### Worked example: minimum direct gap, electron affinity and ionisation energy of sheets that contain lead

Consider 9 sheets that contain lead. For each of them, minimum direct gap, electron affinity and ionisation energy were calculated with PBE0@PBE, using GPAW, and the results are collected in the table. The crystal structures used here had previously been relaxed with rev-vdW-DF2.

| crystal | form | minimum direct gap (eV) | electron affinity (eV) | ionisation energy (eV) |
|---|---|---|---|---|
| Pb2TeSe | single layer | 1.9 | 3.10 | 4.931 |
| PbSe | 2 layers | 2.2 | 2.95 | 5.148 |
| MgPbO2 | 2 layers | 3.3 | 1.92 | 5.200 |
| SnPbO2 | 4 layers | 3.1 | 3.42 | 5.489 |
| PbO | single layer | 4.3 | 1.48 | 5.818 |
| PbHClO | single layer | 5.1 | 1.91 | 7.019 |
| PbSeO3 | 2 layers | 5.2 | 1.98 | 7.125 |
| SnPbBr4 | 2 layers | 4.0 | 3.66 | 7.367 |
| PbBr2 | 3 layers | 4.2 | 3.72 | 7.844 |

If the rows are compared pairwise, the one with the higher ionisation energy usually also has the larger minimum direct gap. Against the tendency, SnPbBr4 combines a higher ionisation energy than PbO (7.367 eV against 5.818 eV) with a minimum direct gap that is smaller (4.0 eV against 4.3 eV). PbBr2 and PbHClO do not follow the tendency either. Here PbBr2 has the higher ionisation energy, at 7.844 eV against 7.019 eV for PbHClO, while its minimum direct gap is smaller, with 4.2 eV against 5.1 eV. At the top of the range stands PbSeO3, with a minimum direct gap of 5.2 eV. At the bottom stands Pb2TeSe, with 1.9 eV.